### Formation energy, transverse speed of sound and elastic constant C12 of crystals that contain nitrogen: calculated values

Using SevenNet with SevenNet-0, I calculated the formation energy, transverse speed of sound and elastic constant C12 of 10 crystals that contain nitrogen, and these are the values.

| crystal | structure | formation energy (eV/atom) | transverse speed of sound (km/s) | C12 (GPa) |
|---|---|---|---|---|
| ZrTi2NbN4 | P4/mmm | -1.5304 | 4.211 | 310 |
| ZrTiVN3 | I4mm | -1.4188 | 3.910 | 283 |
| Ca3GeN | Pm-3m | -0.7891 | 3.545 | 28 |
| Zr2HfN3 | P-3m1 | -1.7400 | 3.255 | 196 |
| AlGa2PN2 | I-4m2 | -0.5074 | 3.157 | 66 |
| Si2PbN4 | I-42d | -0.2870 | 3.016 | 110 |
| TaNb3N4 | P-6m2 | -1.0137 | 2.995 | 265 |
| Hf5CN4 | R-3m | -1.6557 | 2.779 | 194 |
| Mg6Cd2CN | P4/mmm | -0.1032 | 2.650 | 49 |
| YGaN2 | P-4m2 | -0.8457 | 2.608 | 64 |

ZrTi2NbN4 has the highest elastic constant C12 in the table (310 GPa), and Ca3GeN has the lowest elastic constant C12 (28 GPa). The elastic constant C12 and the formation energy tend to run against each other: a higher elastic constant C12 mostly comes with a lower formation energy. ZrTi2NbN4 and Zr2HfN3 go against this. ZrTi2NbN4 has the higher elastic constant C12 of the two (310 GPa against 196 GPa), but its formation energy of -1.5304 eV/atom is higher than the -1.7400 eV/atom of Zr2HfN3. Split by whether they contain zirconium, the crystals give mean elastic constants C12 of 263 GPa (the 3 that do) and 111 GPa (the rest).